Crystals that contain germanium: volume per atom, band gap and formation energy

This page collects 11 crystals that contain germanium together with their volume per atom, band gap and formation energy, which we calculated with RPBE using GPAW 26.7.0.

```
crystal    structure  volume per atom (Å³)  band gap (eV)  formation energy (eV/atom)
Si4GePb         P3m1                 24.64          0.000                      0.2130
SiGe3O8         Pmm2                  9.56          1.621                     -1.6029
PdRuGe2       Pmn2_1                 15.94          0.000                     -0.3458
Si2GeSn3        Imm2                 29.27          0.000                      0.1289
MoGe2           Pnma                 16.26          0.000                     -0.1397
Ge2SnPb        P-4m2                 32.56          0.000                      0.1236
SiGe2Sn        P-4m2                 26.39          0.000                      0.0784
Si4GeSn         P3m1                 23.85          0.263                      0.0966
Si6GeSn          R3m                 23.00          0.313                      0.0801
HfSi2GeO8       Cmm2                  9.92          2.292                     -2.1935
Si4GeC          P3m1                 17.97          0.000                      0.3581
```

The formation energy and the volume per atom broadly move together here, with a higher formation energy typically paired with a larger volume per atom. Si4GeC and SiGe2Sn break the pattern: Si4GeC has the higher formation energy of the two (0.3581 eV/atom versus 0.0784 eV/atom), and still its volume per atom (17.97 Å³) is smaller than that of SiGe2Sn (26.39 Å³). Taken as a group, the 5 crystals that contain tin have a mean volume per atom of 27.01 Å³, the others one of 15.71 Å³. Looking at the volume per atom, the values span from 9.56 Å³ for SiGe3O8 to 32.56 Å³ for Ge2SnPb. It is worth remembering that RPBE usually overestimates volumes slightly, and the densities are correspondingly slightly too low.